## Transverse speed of sound, electronic permittivity and Poisson's ratio of crystals that contain hafnium

The table lists the transverse speed of sound, electronic permittivity and Poisson's ratio of 12 crystals that contain hafnium. All values were calculated with PBEsol in VASP.

| crystal | structure | transverse speed of sound (km/s) | electronic relative permittivity | Poisson's ratio |
|---|---|---|---|---|
| HfGeO4 | Pmn2_1 | 3.8 | 4.7 | 0.2857 |
| Hf5GeN8 | Pm | 2.3 | 6.7 | 0.3478 |
| HfSi2SnO8 | Pmmm | 4.2 | 4.3 | 0.2893 |
| ZrHfTiSiO8 | I-4 | 2.6 | 5.3 | 0.4132 |
| Mg2HfSnO6 | R3 | 3.8 | 4.0 | 0.2676 |
| Hf2ZnCdO6 | R3 | 2.3 | 4.7 | 0.3697 |
| HfTiCd2O6 | R3 | 3.1 | 5.9 | 0.3157 |
| HfCdO3 | R3c | 2.9 | 5.0 | 0.3198 |
| HfZn2O4 | spinel | 2.5 | 4.5 | 0.3741 |
| HfGeO4 | I4_1/amd | 3.5 | 4.3 | 0.3149 |
| HfGeO4 | Cmmm | 3.8 | 4.7 | 0.2828 |
| Ba2HfPbO6 | I4/m | 2.4 | 5.2 | 0.3524 |

Crystals with a higher transverse speed of sound mostly have a lower Poisson's ratio. This is a tendency, not a strict rule. One exception is ZrHfTiSiO8 against Hf5GeN8. ZrHfTiSiO8 has the higher transverse speed of sound (2.6 km/s against 2.3 km/s). Yet its Poisson's ratio is higher: 0.4132 against 0.3478. Likewise, compare HfSi2SnO8 with Mg2HfSnO6. The transverse speed of sound of HfSi2SnO8 is 4.2 km/s, and that of Mg2HfSnO6 is 3.8 km/s. The higher transverse speed of sound belongs to HfSi2SnO8. The Poisson's ratio of HfSi2SnO8 is nevertheless higher, with 0.2893 against 0.2676. Of all crystals in the table, ZrHfTiSiO8 has the highest Poisson's ratio, at 0.4132. The lowest Poisson's ratio belongs to Mg2HfSnO6, at 0.2676.